The volume per atom and minimum optical phonon frequency of 13 crystals that contain lead were computed with SIESTA 5.4.2, using LDA, and are shown in the following table.

| crystal | volume per atom (Å³) | min. optical phonon at Γ (cm⁻¹) |
|---|---|---|
| CsPbI3 (cubic perovskite) | 46.9 | -28.4 |
| SnPbSbCl (Amm2) | 28.8 | 21.7 |
| Pb3TeSeS (P3m1) | 28.6 | 51.7 |
| CdPbTeS (R3m) | 25.7 | 70.2 |
| Sc2Pb2Se5 (P-3m1) | 25.0 | 40.0 |
| MgPbS2 (P4/mmm) | 22.1 | 36.2 |
| Pb2SO (P-4m2) | 21.6 | -122.5 |
| PbO2 (rutile) | 14.2 | -86.8 |
| Ba2TiPbO6 (Fm-3m) | 13.8 | -42.6 |
| CdPbO3 (R-3) | 13.6 | 91.8 |
| ScNbPb2O6 (Pmm2) | 13.2 | -89.0 |
| ScTaPb2O6 (P4/mmm) | 13.0 | -113.8 |
| TaAlPb2O6 (P4/mmm) | 11.8 | 60.4 |

In this table, the minimum optical phonon frequency and the volume per atom show no clear relation. No crystal in the table exceeds the minimum optical phonon frequency of CdPbO3, which is 91.8 cm⁻¹, and none falls below that of Pb2SO, which is -122.5 cm⁻¹. If we separate the 7 crystals that contain oxygen from the rest, their mean minimum optical phonon frequency is -43.2 cm⁻¹, against 31.9 cm⁻¹ for the rest. Negative entries in the table of phonon frequencies are imaginary frequencies written with a minus sign. Where such an entry appears, the structure is not stable in the form given.